### Band gaps of crystals that contain oxygen

For 17 crystals that contain oxygen, we calculated the band gaps with LDA+U as implemented in Quantum ESPRESSO. Before these calculations, the structures were relaxed with PBEsol, which is a different method. Unlike the other columns, the mean atomic mass was not calculated but taken from the formula.

\begin{tabular}{lrr}
\hline
crystal & band gap (eV) & mean atomic mass (u) \\
\hline
InSi2SbO8 (I-4m2) & 1.180 & 35.1 \\
LiHfTiBiO6 (F-43m) & 1.269 & 53.8 \\
ZrTiSn2O6 (P4/mmm) & 1.536 & 47.3 \\
ScGaCu2O4 (P-3m1) & 1.561 & 38.2 \\
CaTi2SnO6 (P4mm) & 1.627 & 35.1 \\
TiO2 (P4\_2/mnm) & 2.039 & 26.6 \\
MgV2ZnO6 (Amm2) & 2.143 & 28.8 \\
V2CdO6 (C2/m) & 2.157 & 34.5 \\
BaCaTi2O6 (P4mm) & 2.185 & 36.9 \\
Sr2ZrTiO6 (P4mm) & 2.355 & 41.0 \\
PbTiO3 (R3m) & 2.379 & 60.6 \\
TiSiN2O (Cc) & 2.572 & 24.0 \\
ZrTiSi2N4O2 (P1) & 2.878 & 28.3 \\
BaZr2O5 (C2/m) & 3.089 & 50.0 \\
BaSrHf2O6 (I-42m) & 3.911 & 67.8 \\
TiGe2O6 (C2) & 4.045 & 32.1 \\
Li2WO4 (spinel) & 4.630 & 37.4 \\
\hline
\end{tabular}

For these crystals, knowing the band gap says little about the mean atomic mass.